This page gives calculated band gaps for 8 crystals that contain tellurium. The calculations were done in GPAW 26.7.0 at the PBE level. We relaxed the structures with PBEsol first and then ran the calculations on them. The mean atomic mass column is taken from the formula rather than from the calculations.

```
crystal       structure  band gap (eV)  mean atomic mass (u)
BiSbTe2S             Pm            0.2                123.60
Mg3ZnCd4Te8       I-4m2            1.3                100.55
Zn2Hg4Te3Se3         Pm            0.0                129.40
Na6TeC             R-3m            0.0                 34.69
PtWTe4            P-3m1            0.0                148.22
MgZnCd3Te5           Cm            1.1                106.49
Ag2TeH2O             Pm            0.0                 60.23
Pb4Te3Se            R3m            0.3                161.32
```

Averaged over the 3 crystals that contain zinc, the band gap is 0.8 eV. For the rest it is 0.1 eV. In this table the mean atomic mass and the band gap do not seem to be related in any clear way.